The table below gives calculated band gaps for 11 crystals of space group Cmcm that contain oxygen, obtained with PBEsol as implemented in GPAW 26.7.0. Unlike the other columns, the mean atomic mass comes straight from the composition and involves no calculation of the crystal.

| crystal | band gap (eV) | mean atomic mass (u) |
|---|---|---|
| MnSO4 | 1.2 | 25.2 |
| FeSO4 | 0.0 | 25.3 |
| VCrO4 | 0.4 | 27.8 |
| MgAgPO4 | 1.8 | 32.4 |
| CuSeO4 | 0.0 | 34.4 |
| SrRuO3 | 0.0 | 47.3 |
| CaCoSeO | 0.0 | 48.5 |
| BaO2 | 2.5 | 56.4 |
| SrFeTeO | 0.0 | 71.8 |
| Pb2O3 | 1.0 | 92.5 |
| PbBiClO2 | 1.9 | 96.7 |

No consistent link between mean atomic mass and band gap is apparent in these data. MnSO4 (25.2 u) and FeSO4 (25.3 u) are almost matched in mean atomic mass, yet their band gap differs noticeably, at 1.2 eV and 0.0 eV respectively. PBEsol tends to give band gaps smaller than those measured.